**Crystals of space group Imm2 and their calculated longitudinal speed of sound, minimum optical phonon frequency, volume per atom and Young's modulus**

The table below collects the longitudinal speed of sound, minimum optical phonon frequency, volume per atom and Young's modulus of 13 crystals of space group Imm2, all of which were calculated at the SevenNet-l3i5 level with SevenNet 0.13.0.

| crystal | longitudinal speed of sound (km/s) | min. optical phonon at Γ (cm⁻¹) | volume per atom (Å³) | Young's modulus (GPa) |
|---|---|---|---|---|
| ZrHfVN3 | 6.5 | 127.5 | 11.044 | 274 |
| TaNb5As2P4 | 6.3 | 57.5 | 16.775 | 236 |
| SiGeSnPbO8 | 6.5 | 65.5 | 11.085 | 229 |
| TaSi2C3 | 6.4 | 151.5 | 11.633 | 186 |
| NbIr2RuO8 | 6.1 | 85.0 | 11.264 | 179 |
| KAlRu2O6 | 7.1 | 141.2 | 11.326 | 161 |
| AlGa2P2N | 5.9 | 84.8 | 16.874 | 102 |
| Ga5AsP4 | 5.3 | 70.8 | 21.326 | 95 |
| Al5Sb2As2P | 5.1 | 60.3 | 25.610 | 70 |
| Ga2In3As5 | 4.0 | 48.0 | 27.212 | 64 |
| Zn5TeSe2S2 | 4.3 | 42.6 | 23.336 | 60 |
| In5Sb2As2P | 3.6 | 31.7 | 31.546 | 50 |
| Ca3Al2GaSb | 4.4 | 42.9 | 27.061 | 46 |

Taken together, the entries show the volume per atom falling as the longitudinal speed of sound grows in most cases, so that a higher longitudinal speed of sound mostly goes with a smaller volume per atom. A counterexample is provided by TaSi2C3, whose longitudinal speed of sound is higher than that of NbIr2RuO8 (6.4 km/s against 6.1 km/s) while its volume per atom is larger (11.633 Å³ against 11.264 Å³). The highest longitudinal speed of sound in the set belongs to KAlRu2O6 (7.1 km/s), and the lowest to In5Sb2As2P (3.6 km/s).